For 11 crystals that contain tellurium I ran HSE06@PBE calculations in GPAW. The table shows the resulting band gaps. All geometries had been relaxed with PBE before I ran these calculations. The mean atomic mass column comes straight from the chemical formula, not from the calculations.

```
crystal,structure,band gap (eV),mean atomic mass (u)
Cs2Y2Cd2TeSe5,Amm2,2.7,99.2
Mg3Te2Se,P6_3mc,2.6,67.8
ZnBe3TeSe2S,Cm,2.5,51.3
Mg3Zn5Te8,Pm,2.2,88.8
LiBiTe2,R-3m,1.5,117.8
Cd5Pb3Te8,Cm,1.5,137.8
MgPb4Te2Se3,Cm,1.2,134.5
Pb2TeSe,R-3m,0.9,155.2
Pb3TeSeS,P3m1,0.9,143.4
HgCdTe2,P1,0.7,142.1
GeTe,rock salt,0.6,100.1
```

Cs2Y2Cd2TeSe5 has the largest band gap in the table at 2.7 eV, and GeTe has the smallest band gap at 0.6 eV. As a rough trend, the entries with a higher mean atomic mass have a smaller band gap. One case that doesn't fit is Cd5Pb3Te8 compared with GeTe. The mean atomic mass of Cd5Pb3Te8 is 137.8 u and that of GeTe is 100.1 u, but the band gap of Cd5Pb3Te8 (1.5 eV) is larger than the 0.6 eV of GeTe.